Calculated band gaps of crystals of space group P6_222

Calculations with r2SCAN+rVV10 in VASP 6.6.1 were made for 7 crystals of space group P6_222, and the band gaps obtained from them are listed below. Relaxation of the crystal structures had been carried out earlier, with PBE. The mean atomic mass was derived from the formula of each crystal rather than from the calculations.

| crystal | mean atomic mass (u) | band gap (eV) |
|---|---|---|
| SiO2 | 20.03 | 5.9 |
| SnO2 | 50.24 | 2.4 |
| TaSi2 | 79.04 | 0.0 |
| CO2 | 14.67 | 6.7 |
| LaAl2B | 50.92 | 0.0 |
| NbGe2 | 79.39 | 0.0 |
| GeO2 | 34.88 | 3.4 |

As a tendency, the band gap decreased across the table as the mean atomic mass increased. Splitting the table into the 4 crystals that contain oxygen and the rest gave mean values of the band gap of 4.6 eV and 0.0 eV, respectively.